# Table of outward shift of the neighbours and maximum shift of a host atom for silicon vacancies

Each of the 16 silicon vacancies in the table was calculated with PBE in GPAW, and the columns give the resulting outward shift of the neighbours and maximum shift of a host atom.

| crystal | crystal structure | defect | mean outward shift of neighbours (Å) | max. shift of a host atom (Å) |
|---|---|---|---|---|
| Si2SnC3 | Cm | Si vacancy (site 1 of 4), cell of 23 atoms | 0.469 | 0.87 |
| Si5SnC6 | P3m1 | Si vacancy (site 2 of 5), cell of 35 atoms | 0.352 | 0.41 |
| Si4GeSnC4 | P3m1 | Si vacancy (site 3 of 4), cell of 29 atoms | 0.276 | 0.40 |
| Ge2SiN4 | R3m | Si vacancy (4-fold site), cell of 27 atoms | 0.206 | 0.21 |
| Si2GeC | P3m1 | Si vacancy (4-fold site), cell of 35 atoms | 0.145 | 0.45 |
| W3Si4Ge2 | Fmm2 | Si vacancy (next to 2 Ge, 3 Si and 5 W), cell of 26 atoms | −0.007 | 0.15 |
| WSi2 | I4/mmm | Si vacancy, cell of 26 atoms | −0.012 | 0.14 |
| Si3Ge5 | P3m1 | Si vacancy (site 3 of 3), cell of 31 atoms | −0.112 | 0.32 |
| Al2Si | CdI2 type | Si vacancy, cell of 26 atoms | −0.125 | 0.30 |
| SiGe | zinc blende | Si vacancy, cell of 31 atoms | −0.126 | 0.13 |
| Si11Ge | Cm | Si vacancy (site 9 of 11), cell of 35 atoms | −0.146 | 0.21 |
| Si2Ge3Sn | P3m1 | Si vacancy (site 2 of 2), cell of 23 atoms | −0.186 | 0.39 |
| Si9Ge | R3m | Si vacancy (site 8 of 9), cell of 29 atoms | −0.194 | 0.29 |
| Si10Ge12SnPb | P1 | Si vacancy (site 5 of 10), cell of 23 atoms | −0.305 | 0.48 |
| SiGe7 | P-42m | Si vacancy, −1.5% biaxial strain in the (001) plane, cell of 31 atoms | −0.335 | 0.41 |
| Si5C | C2/m | Si vacancy (site 4 of 5), cell of 23 atoms | −0.490 | 1.61 |

The largest maximum shift of a host atom in the table belongs to the Si vacancy in Si5C (1.61 Å), the smallest to the Si vacancy in SiGe (0.13 Å). Sorting by outward shift of the neighbours gives no clear order in maximum shift of a host atom.